Density of states near the Fermi level and work function of films that contain boron

Here are 10 films that contain boron. We calculated their density of states near the Fermi level and work function with LDA, using SIESTA 5.4.2. The geometries here were relaxed with PBE first. These calculations used them as they were.

```
crystal,crystal structure,film,DOS within 0.2 eV of the Fermi level (states/eV per atom),work function (eV)
Co2B(101),I4/mcm,8.1 Å,1.3,4.760
CoNiB(010),Ima2,9.9 Å,1.0,4.206
CoNi3B2(110),Fmm2,7.3 Å,1.0,4.885
FeCoNi2B2(110),Fmm2,3.6 Å,0.9,4.554
MnB(001),Pnma,6.2 Å,0.8,4.859
Mn3BP2(100),–,"8 Å, B at the surface",0.8,4.896
TiB(001),Pnma,9.1 Å,0.8,3.505
TiNbB2(010),Amm2,8.2 Å,0.7,3.702
Ni2B(101),I4/mcm,8.1 Å,0.6,4.871
Mo3B2(100),P4/mbm,12.0 Å,0.6,4.408
```

Compare the work function with the density of states near the Fermi level. There's no clear pattern in this table. For the work function, the two ends are Mn3BP2(100) at 4.896 eV and TiB(001) at 3.505 eV.